This table holds the band gaps of 13 crystals of space group C2/m that contain oxygen. The numbers come from LDA calculations run in CP2K 2026.2. We did not relax the structures with the same method. The relaxation was done before, with r2SCAN. The mean atomic mass is not a calculated result. It follows from the formula.

```
crystal     mean atomic mass (u)  band gap (eV)
LaCO                       55.64          2.941
Al2Ga2GeO8                 30.31          2.901
GaIn2Cu3O6                 48.83          0.368
Ga2O3                      37.49          2.173
In4PIO4                    68.11          0.000
Al2O3                      20.39          4.574
Mg2Bi2O7                   52.60          0.508
Mg2P2O7                    20.23          5.375
ScIn2Cu3O6                 46.77          1.017
Mg2As2O7                   28.22          3.278
Mg2Sb2O7                   36.74          2.137
GaInCu2O4                  46.95          0.412
Cd5HgO6                    71.55          0.000
```

Crystals with a higher mean atomic mass tend to have a smaller band gap. The trend is not strict. For LaCO the mean atomic mass is 55.64 u, for ScIn2Cu3O6 it is 46.77 u. So LaCO has the higher mean atomic mass. But the band gap of LaCO (2.941 eV) is larger than that of ScIn2Cu3O6 (1.017 eV). In the series Mg2P2O7 5.375 eV, Mg2As2O7 3.278 eV, Mg2Sb2O7 2.137 eV, Mg2Bi2O7 0.508 eV, one element is replaced by the next one down its group. Each time, the band gap decreases.